The table below lists the elastic constant C44, shear modulus and longitudinal speed of sound of 8 crystals with the zinc-blende structure. All values were calculated with Stillinger-Weber in LAMMPS 22 Jul 2025.

```json
[
  {"crystal": "HgTe", "C44 (GPa)": 17.55, "shear modulus (GPa)": 14, "longitudinal speed of sound (km/s)": 2.8},
  {"crystal": "HgSe", "C44 (GPa)": 22.76, "shear modulus (GPa)": 19, "longitudinal speed of sound (km/s)": 3.0},
  {"crystal": "HgS", "C44 (GPa)": 29.37, "shear modulus (GPa)": 24, "longitudinal speed of sound (km/s)": 3.6},
  {"crystal": "ZnTe", "C44 (GPa)": 22.81, "shear modulus (GPa)": 20, "longitudinal speed of sound (km/s)": 3.7},
  {"crystal": "CdSe", "C44 (GPa)": 35.82, "shear modulus (GPa)": 31, "longitudinal speed of sound (km/s)": 4.1},
  {"crystal": "ZnSe", "C44 (GPa)": 30.25, "shear modulus (GPa)": 27, "longitudinal speed of sound (km/s)": 4.3},
  {"crystal": "CdS", "C44 (GPa)": 46.58, "shear modulus (GPa)": 42, "longitudinal speed of sound (km/s)": 4.9},
  {"crystal": "ZnS", "C44 (GPa)": 23.80, "shear modulus (GPa)": 22, "longitudinal speed of sound (km/s)": 5.1}
]
```

Of the crystals in the table, CdS has the highest elastic constant C44, at 46.58 GPa, and HgTe has the lowest, at 17.55 GPa. Ranking the crystals by shear modulus and by elastic constant C44 gives one and the same order throughout.